### Calculated density and lattice parameter b for crystals of space group Cm that contain arsenic

Entries: 8 crystals of space group Cm that contain arsenic. Columns: density and lattice parameter b, as calculated with optB88-vdW in SIESTA. The atomic mass column is taken from the formula and was not calculated.

| crystal | mean atomic mass (u) | density (g/cm³) | b (Å) |
|---|---|---|---|
| AlGaIn2B2As6 | 66.46 | 5.0 | 3.92 |
| Al6AsP5 | 32.64 | 2.5 | 3.95 |
| AlGa2In2BAs6 | 71.37 | 5.0 | 4.05 |
| AlGa3AsP3 | 50.50 | 3.8 | 3.96 |
| In6AsP5 | 76.56 | 4.6 | 4.27 |
| Ga6AsP5 | 54.01 | 4.1 | 3.95 |
| B6AsP5 | 24.55 | 3.3 | 3.28 |
| Ga3SbAsP3 | 62.35 | 4.4 | 3.97 |

The mean atomic mass and the lattice parameter b tend to rise together, with some exceptions. The comparison between AlGaIn2B2As6 and AlGa3AsP3 breaks the pattern. The mean atomic mass is 66.46 u for AlGaIn2B2As6 and 50.50 u for AlGa3AsP3, but the lattice parameter b of AlGaIn2B2As6, 3.92 Å, is smaller than the 3.96 Å found for AlGa3AsP3. Mean lattice parameter b: 3.75 Å for the 3 crystals that contain boron, 4.02 Å for the rest. Of all entries, In6AsP5 has the largest lattice parameter b at 4.27 Å, while B6AsP5 has the smallest at 3.28 Å.